# The mean nearest-neighbour distance, density and formation energy of crystals that contain lead

For this report I calculated the mean nearest-neighbour distance, density and formation energy of 12 crystals that contain lead with PET-MAD-S 1.6, using UPET 0.3.1, and the results are collected in the table. I did not calculate the mean atomic mass, since it can be worked out from the chemical formula alone.

| crystal | structure | mean atomic mass (u) | mean nearest-neighbour distance (Å) | density (g/cm³) | formation energy (eV/atom) |
|---|---|---|---|---|---|
| GePbC | P-3m1 | 97 | 2.0837 | 8.0 | 0.8179 |
| Pb10TeSe5S4 | Amm2 | 136 | 3.0022 | 7.8 | −0.6554 |
| Ca2Sn3Pb3 | P-4m2 | 132 | 3.4027 | 7.7 | −0.3669 |
| LiPb | Fdd2 | 107 | 3.0044 | 7.5 | −0.2545 |
| Pb2Se3S | Fmm2 | 114 | 2.5995 | 7.1 | −0.4044 |
| ZnPb2SeS2 | P3m1 | 104 | 2.7514 | 7.1 | −0.6280 |
| CdHgPbTe2Se | Cm | 142 | 2.7713 | 7.0 | −0.4279 |
| GaPbBiTe4 | I-4m2 | 142 | 2.9383 | 6.8 | −0.1536 |
| Al2Pb | Immm | 87 | 2.8766 | 6.7 | 0.2599 |
| Si3Ge2PbC2 | Cmm2 | 58 | 2.1088 | 5.6 | 0.4607 |
| Si6Ge4SnPbC4 | Pm | 52 | 2.0713 | 5.2 | 0.3900 |
| Si6GePb | P3m1 | 56 | 2.4043 | 4.1 | 0.1965 |

- In general I found that a higher formation energy goes together with a lower mean atomic mass, but not in every case.
- For GaPbBiTe4 and ZnPb2SeS2, the relation is reversed. The formation energy of GaPbBiTe4 is higher (−0.1536 eV/atom against −0.6280 eV/atom), but its mean atomic mass is higher (142 u against 104 u).
- At the top of the range for formation energy is GePbC with 0.8179 eV/atom, and at the bottom is Pb10TeSe5S4 with −0.6554 eV/atom.

Whether all of these crystals can be made is not something calculations of this kind can show, and some are known only on paper.